Computed density, elastic constant C44, elastic constant C33 and estimated Vickers hardness for a set of crystals that contain arsenic

Calculations with PBEsol in VASP yielded the density, elastic constant C44, elastic constant C33 and estimated Vickers hardness of 6 crystals that contain arsenic, which are listed below.

| crystal | structure | density (g/cm³) | C44 (GPa) | C33 (GPa) | estimated Vickers hardness (GPa) |
|---|---|---|---|---|---|
| GaAl3As4 | P-4m2 | 4.09 | 52 | 107.90 | 6.1 |
| Ga3As2N | P3m1 | 5.50 | 40 | 180.75 | 5.8 |
| In4SbAs3 | P3m1 | 5.61 | 20 | 100.00 | 3.5 |
| Al4GaAs3P2 | I-4m2 | 3.53 | 55 | 116.41 | 6.5 |
| Al2InAs3 | P3m1 | 4.43 | 30 | 128.13 | 5.2 |
| Al2GaAs2P | I-4m2 | 3.83 | 55 | 113.13 | 6.5 |

The density is highest for In4SbAs3 (5.61 g/cm³) and lowest for Al4GaAs3P2 (3.53 g/cm³). As a rule, though not without exceptions, crystals whose elastic constant C44 is higher have a lower density. One departure from the trend involves Ga3As2N and Al2InAs3: Ga3As2N has the higher elastic constant C44 of the two (40 GPa versus 30 GPa) but the higher density (5.50 g/cm³ versus 4.43 g/cm³).